Calculated effective electron mass and band gap of crystals of space group Pc

Below are 6 crystals of space group Pc. The effective electron mass and band gap shown for them are PBE results from Quantum ESPRESSO. The mean atomic mass needs no calculation of this kind. You can read it off the formula.

| crystal | electron mass (mₑ) | mean atomic mass (u) | band gap (eV) |
|---|---|---|---|
| NaLiAl2O4 | 0.45 | 18.5 | 4.09 |
| YGa3N4 | 0.21 | 44.3 | 1.74 |
| Mg2GeSnN4 | 0.20 | 37.0 | 1.72 |
| Ga3InN4 | 0.11 | 47.5 | 0.96 |
| Zn2GeSnN4 | 0.10 | 47.3 | 0.71 |
| Zn3Cd3Te2Se2S2 | 0.08 | 84.2 | 0.63 |

In the table, NaLiAl2O4 has the largest effective electron mass. That value is 0.45 mₑ. At the other end sits Zn3Cd3Te2Se2S2, with 0.08 mₑ. Here the ranking by effective electron mass follows the ranking by band gap exactly. No crystal is out of place.